Layer spacing and mean nearest-neighbour distance for a set of sheets that contain tellurium

The table lists the layer spacing and mean nearest-neighbour distance of 14 sheets that contain tellurium. All values were calculated with rev-vdW-DF2 in VASP.

<table>
<tr><th>crystal</th><th>form</th><th>layer spacing (Å)</th><th>mean nearest-neighbour distance (Å)</th></tr>
<tr><td>PbSb2Te4</td><td>parallel, Te over Te</td><td>15.093</td><td>3.097</td></tr>
<tr><td>GeSb2Te4</td><td>turned 180°, Te over Te</td><td>15.056</td><td>2.982</td></tr>
<tr><td>GeSb2Te3S</td><td>2 layers</td><td>13.418</td><td>2.892</td></tr>
<tr><td>Ga2GeTe4</td><td>2 layers</td><td>13.270</td><td>2.795</td></tr>
<tr><td>Ge3TeSeS</td><td>2 layers</td><td>10.943</td><td>2.636</td></tr>
<tr><td>In2BiSbTe6</td><td>2 layers</td><td>10.043</td><td>2.995</td></tr>
<tr><td>GaTe</td><td>3 layers</td><td>8.400</td><td>2.571</td></tr>
<tr><td>NbRhTe2Se2</td><td>2 layers</td><td>6.507</td><td>2.590</td></tr>
<tr><td>GeTeSe</td><td>4 layers</td><td>6.447</td><td>2.702</td></tr>
<tr><td>NbWTe2S2</td><td>2 layers</td><td>6.403</td><td>2.536</td></tr>
<tr><td>CrTeSe</td><td>2 layers</td><td>6.202</td><td>2.542</td></tr>
<tr><td>SnTeS</td><td>5 layers</td><td>6.151</td><td>2.758</td></tr>
<tr><td>B2TeC</td><td>parallel, B over B</td><td>6.061</td><td>1.801</td></tr>
<tr><td>HfPt3Te4Se4</td><td>2 layers</td><td>5.624</td><td>2.616</td></tr>
</table>

As a tendency, the layer spacing is larger in crystals whose mean nearest-neighbour distance is larger. This does not hold for every pair. The tendency fails for SnTeS and GaTe. Of the two, SnTeS has the larger mean nearest-neighbour distance, with 2.758 Å against 2.571 Å. But the layer spacing of SnTeS is smaller: 6.151 Å against 8.400 Å. The mean nearest-neighbour distance is largest for PbSb2Te4, with 3.097 Å. It is smallest for B2TeC, with 1.801 Å. GeSb2Te4 and In2BiSbTe6 have nearly the same mean nearest-neighbour distance, 2.982 Å and 2.995 Å. Their layer spacing differs clearly, 15.056 Å against 10.043 Å.